Table: band gap and ionisation energy of films with (110) faces

Runs in VASP 6.6.1 with HSE06 gave the band gap and ionisation energy of the 16 films with (110) faces listed in the table. The calculations started from structures already relaxed with PBEsol.

```
crystal        crystal structure             film  band gap (eV)  ionisation energy (eV)
Sc2Si2O7(110)               C2/m           15.2 Å          6.132                   8.381
NaLiCl2(110)              P4/mmm            5.4 Å          6.633                   7.911
BN(110)              zinc blende            7.6 Å          3.881                   7.503
CsCl(110)              rock salt            4.9 Å          5.543                   6.606
CdO(110)             zinc blende            3.6 Å          2.227                   6.549
AgCl(110)              rock salt            9.6 Å          2.420                   6.436
ZnSe(110)            zinc blende           10.0 Å          2.943                   6.292
HgSe(110)            zinc blende            8.8 Å          1.279                   5.766
SiGe(110)            zinc blende  3.9 Å, H-capped          2.916                   5.448
AlN(110)               rock salt            5.7 Å          1.955                   5.415
HgTe(110)            zinc blende            4.6 Å          1.991                   5.392
PbS(110)               rock salt            8.3 Å          1.960                   5.033
NbBiTe4(110)                Imma            5.7 Å          0.414                   4.873
GaSb(110)            zinc blende           13.0 Å          1.084                   4.854
Ba2PtH6(110)                Cmce            8.2 Å          2.959                   4.358
ScInN2(110)               P4/mmm            9.1 Å          0.962                   4.267
```

NaLiCl2(110) came out with the largest band gap (6.633 eV), while NbBiTe4(110) had the smallest band gap (0.414 eV). Crystals with a higher ionisation energy mostly had a larger band gap as well. Against this tendency, the band gap of HgSe(110) (1.279 eV) was smaller than that of Ba2PtH6(110) (2.959 eV), even though HgSe(110) had the higher ionisation energy (5.766 eV against 4.358 eV).